Values of densities of states near the Fermi level in a set of crystals that contain copper

We calculated the densities of states near the Fermi level of 17 crystals that contain copper with r2SCAN, using the unnamed plane-wave code, and list them in the following table. The structures had been relaxed with PBEsol before these calculations. The mean atomic mass is taken from the formulas. It is not an output of the calculations.

| crystal | structure | DOS within 0.2 eV of the Fermi level (states/eV per atom) | mean atomic mass (u) |
|---|---|---|---|
| InCuSe2 | R3m | 0.08 | 84 |
| RbCuAgBr4 | I-4m2 | 0.19 | 82 |
| Al5NiCu2Ag2 | Cm | 0.23 | 54 |
| AlCu3 | P2_1/m | 0.26 | 54 |
| CoCuSi2 | Pmc2_1 | 0.27 | 45 |
| Cu4Pt | Immm | 0.34 | 90 |
| CuAgSn2 | Pmm2 | 0.34 | 102 |
| BaCu2As2 | I4/mmm | 0.42 | 83 |
| CuSnP2 | I-42d | 0.48 | 61 |
| NiCu2Ag | P2 | 0.48 | 73 |
| SrCuTeO | Cmcm | 0.51 | 74 |
| NiCuAg | P3m1 | 0.56 | 77 |
| Ni4CuAgBi2 | Pm | 0.69 | 103 |
| Co3Ni4Cu3 | P3m1 | 0.74 | 60 |
| CuAg2Ru | P3m1 | 0.74 | 95 |
| CuAgRh | P3m1 | 0.81 | 91 |
| Co2Ni2Cu | R-3m | 0.90 | 60 |

The highest density of states near the Fermi level in the table belongs to Co2Ni2Cu (0.90 states/eV per atom), the lowest density of states near the Fermi level to InCuSe2 (0.08 states/eV per atom). The values of mean atomic mass scatter without a clear dependence on density of states near the Fermi level.